Longitudinal speed of sound, lattice parameter b and lattice parameter c of crystals of space group I2_12_12_1

This table gathers calculated values of longitudinal speed of sound, lattice parameter b and lattice parameter c for 12 crystals of space group I2_12_12_1. The calculations used PET-MAD-S 1.6 and were run in UPET.

```
crystal   longitudinal speed of sound (km/s)   b (Å)  c (Å)
CdSnBiSb                               3.105  6.7006  13.22
HgSiSbAs                               3.803  6.1831  11.60
CdPbAsP                                3.599  6.1545  12.18
CdSnAsP                                4.172  6.0781  11.79
ZnSnSbAs                               3.959  6.0739  12.29
MgSnAsP                                4.709  6.0582  11.69
ZnSiSbAs                               4.694  5.8660  11.51
ZnSnAsP                                4.670  5.7667  11.56
ZnGeAsP                                5.167  5.5883  11.00
BeGeAsP                                6.020  5.3073  10.67
BeGeTeC                                5.519  4.9811  10.88
AlCuBrN                                5.495  4.9041  10.97
```

The longitudinal speed of sound ranges from 3.105 km/s for CdSnBiSb to 6.020 km/s for BeGeAsP. The longitudinal speed of sound and the lattice parameter b broadly move in opposite directions: where the longitudinal speed of sound is higher, the lattice parameter b is mostly smaller.

MgSnAsP and ZnSnAsP go against this trend: MgSnAsP has the higher longitudinal speed of sound of the two (4.709 km/s against 4.670 km/s), yet its lattice parameter b is larger (6.0582 Å against 5.7667 Å). On average, the longitudinal speed of sound is 5.569 km/s for the 3 crystals that contain germanium and 4.245 km/s for the others.